**Table of minimum optical phonon frequency and volume per atom for crystals of space group P3m1**

The values in this table are minimum optical phonon frequency and volume per atom for 11 crystals of space group P3m1, calculated in SIESTA at the LDA level. Unlike the other columns, the mean atomic mass does not depend on the calculations. It is given by the formula.

```
crystal,min. optical phonon at Γ (cm⁻¹),volume per atom (Å³),mean atomic mass (u)
Hg2SeS,14,26.6,128.1
Hg3SeS2,13,26.0,124.1
WMoTeSe3,31,20.8,107.4
Zn2BiBr,22,29.5,104.9
GaSbAs2,20,27.4,85.3
Cd2SeS,35,25.7,84.0
Co2RhRu,130,11.8,80.5
In2CS,66,20.3,68.4
Zn2SeS,54,20.6,60.4
AlGa3SbP3,44,22.0,56.4
Si3Ge,82,20.4,39.2
```

On the whole, the volume per atom goes down as the minimum optical phonon frequency goes up: where the minimum optical phonon frequency is higher, the volume per atom is usually smaller. Zn2BiBr and Hg3SeS2 are a case where the trend breaks. Although Zn2BiBr has the higher minimum optical phonon frequency, at 22 cm⁻¹ versus 13 cm⁻¹, its volume per atom is larger, at 29.5 Å³ versus 26.0 Å³. The 5 crystals that contain selenium have a mean minimum optical phonon frequency of 29 cm⁻¹, while the rest average 61 cm⁻¹. The minimum optical phonon frequency decreases step by step along Zn2SeS 54 cm⁻¹, Cd2SeS 35 cm⁻¹, Hg2SeS 14 cm⁻¹, where one element goes down the group.